Here we compare 6 crystals of space group Cm by their estimated Vickers hardness and density. The values are not measured but calculated, with SevenNet-l3i5 in SevenNet 0.13.0.

```
crystal      estimated Vickers hardness (GPa)  density (g/cm³)
Al4GaInN6                                  14            4.486
AlIn5P6                                     6            4.269
Al2In3As3P2                                 5            4.391
AlGa4SbAs3P                                 5            4.690
Al2In4As5P                                  4            4.703
Si2GeSn5                                    3            5.012
```

The highest density in the table belongs to Si2GeSn5, at 5.012 g/cm³, and the lowest to AlIn5P6, at 4.269 g/cm³. On the whole, the density is lower where the estimated Vickers hardness is higher, though the tendency is not without exceptions. Compare Al4GaInN6 with AlIn5P6. The estimated Vickers hardness of Al4GaInN6 is 14 GPa, that of AlIn5P6 6 GPa, and yet the density of Al4GaInN6 (4.486 g/cm³) is higher than that of AlIn5P6 (4.269 g/cm³).